I've put the formation energies of 7 crystals that contain indium into the table below. The figures come from PBEsol calculations run in VASP. The mean atomic mass isn't a calculated result, of course: it follows directly from the formula.

```json
[
  {"crystal": "AlIn3Sb3N", "structure": "R3m", "mean atomic mass (u)": 94, "formation energy (eV/atom)": 0.04},
  {"crystal": "AlGa2In4As7", "structure": "C2", "mean atomic mass (u)": 82, "formation energy (eV/atom)": -0.25},
  {"crystal": "MnInCu2", "structure": "Heusler", "mean atomic mass (u)": 74, "formation energy (eV/atom)": 0.09},
  {"crystal": "InAgO2", "structure": "P3m1", "mean atomic mass (u)": 64, "formation energy (eV/atom)": -0.74},
  {"crystal": "In4B2AsP5", "structure": "Cm", "mean atomic mass (u)": 59, "formation energy (eV/atom)": -0.07},
  {"crystal": "InPN2", "structure": "P3m1", "mean atomic mass (u)": 43, "formation energy (eV/atom)": 0.21},
  {"crystal": "Sc5In2N7", "structure": "I4/mmm", "mean atomic mass (u)": 39, "formation energy (eV/atom)": -1.41}
]
```

The formation energy ranges from -1.41 eV/atom for Sc5In2N7 up to 0.21 eV/atom for InPN2. The formation energy does not follow the mean atomic mass in any clear way in this set.